We look at 11 crystals that contain magnesium in this table. The volume per atom and minimum optical phonon frequency were calculated with SevenNet-0, using SevenNet 0.13.0.

```
crystal                    volume per atom (Å³)  min. optical phonon at Γ (cm⁻¹)
MgZn2CdO4 (R3m)                           13.45                               47
MgCuO2 (R-3m)                              9.70                              141
MgMnGe2N4 (Cm)                            13.53                             −156
MgHfO3 (Cmce)                             12.35                               97
Mg2V2O7 (C2/m)                            12.61                               66
Mg4SiGeO8 (P3m1)                          11.09                              124
MgTaO3 (cubic perovskite)                 12.84                             −213
MgZnCd3Te5 (R3m)                          34.58                               21
Mg2ZrTiO6 (R3)                            11.20                              164
CaMgAsCl (Pmm2)                           25.24                               69
MgTiO3 (C2/c)                             11.90                              119
```

- The volume per atom spans a range from 9.70 Å³ for MgCuO2 to 34.58 Å³ for MgZnCd3Te5.
- In most cases a larger volume per atom goes with a lower minimum optical phonon frequency.
- Compare CaMgAsCl with MgTaO3. The volume per atom is 25.24 Å³ for CaMgAsCl and 12.84 Å³ for MgTaO3. By the tendency, you would expect the opposite of what we find: the minimum optical phonon frequency of CaMgAsCl is higher, 69 cm⁻¹ against −213 cm⁻¹.
- Among the crystals that contain oxygen, 8 in all, the mean volume per atom is 11.89 Å³. Among the others it is 24.45 Å³.
- The volume per atom of MgZn2CdO4 is 13.45 Å³, that of MgMnGe2N4 is 13.53 Å³. These are close. Yet the minimum optical phonon frequency is 47 cm⁻¹ for MgZn2CdO4 and −156 cm⁻¹ for MgMnGe2N4.

In the phonon table, watch for negative numbers. Each one stands for an imaginary frequency. If any appear, the structure is not stable in this form.